Films with (110) faces: mean nearest-neighbour distance and surface energy

The table lists the mean nearest-neighbour distance and surface energy of 8 films with (110) faces. All values were calculated with SevenNet-0 in SevenNet.

| crystal | crystal structure | film | mean nearest-neighbour distance (Å) | surface energy (J/m²) |
|---|---|---|---|---|
| Nb5CN4(110) | I4/m | 9.9 Å | 2.122 | 1.13 |
| ScInN2(110) | P4/mmm | 4.6 Å | 2.186 | 0.81 |
| BeFeNi2(110) | P4/mmm | 3.6 Å | 2.226 | 1.98 |
| SrF2(110) | fluorite | 4.1 Å | 2.378 | 0.52 |
| Al5CoNi4(110) | P4/mmm | 8.0 Å | 2.431 | 1.27 |
| WMoSi4(110) | Imma | 7.8 Å | 2.515 | 1.67 |
| TaW2Mo2(110) | I4/mmm | 9.0 Å | 2.610 | 2.72 |
| Nb(110) | bcc | 11.7 Å | 2.793 | 2.42 |

Of all crystals listed, Nb(110) has the largest mean nearest-neighbour distance (2.793 Å). Nb5CN4(110) has the smallest mean nearest-neighbour distance (2.122 Å). The surface energy generally increases with the mean nearest-neighbour distance. This holds for most, though not necessarily all, of the crystals. SrF2(110) and Nb5CN4(110) run against this trend. SrF2(110) has the larger mean nearest-neighbour distance (2.378 Å against 2.122 Å). Yet its surface energy is lower, at 0.52 J/m² against 1.13 J/m². Another exception is found for Al5CoNi4(110) and BeFeNi2(110). The mean nearest-neighbour distance of Al5CoNi4(110) is larger, at 2.431 Å compared with 2.226 Å for BeFeNi2(110). Yet the surface energy of Al5CoNi4(110) is lower, at 1.27 J/m² compared with 1.98 J/m².